Table of band gap, mean nearest-neighbour distance, elastic constant C33 and longitudinal speed of sound for crystals that contain nitrogen

Calculations with r2SCAN+D3(BJ) in the unnamed code gave the band gap, mean nearest-neighbour distance, elastic constant C33 and longitudinal speed of sound of 7 crystals that contain nitrogen shown in the table.

```
crystal               band gap (eV)  mean nearest-neighbour distance (Å)  C33 (GPa)  longitudinal speed of sound (km/s)
CuH12C4N20Cl2 (P4nc)           1.40                                 1.23       30.4                                4.22
ScInN2 (R-3m)                  2.27                                 2.26      385.8                                7.48
GaN (wurtzite)                 2.41                                 1.94      406.8                                7.58
MgGeN2 (P3m1)                  0.71                                 1.87      298.5                                7.61
Al3Ga2InN6 (P31m)              2.68                                 1.92      380.8                                8.19
GaAlN2 (R-3m)                  3.15                                 2.04      644.7                                9.44
AlN (wurtzite)                 4.96                                 1.88      386.8                               10.89
```

A higher elastic constant C33 mostly goes with a larger band gap. The tendency does not hold for ScInN2 compared with Al3Ga2InN6. Although ScInN2 has the higher elastic constant C33 (385.8 GPa, against 380.8 GPa for Al3Ga2InN6), its band gap of 2.27 eV is smaller than the 2.68 eV of Al3Ga2InN6.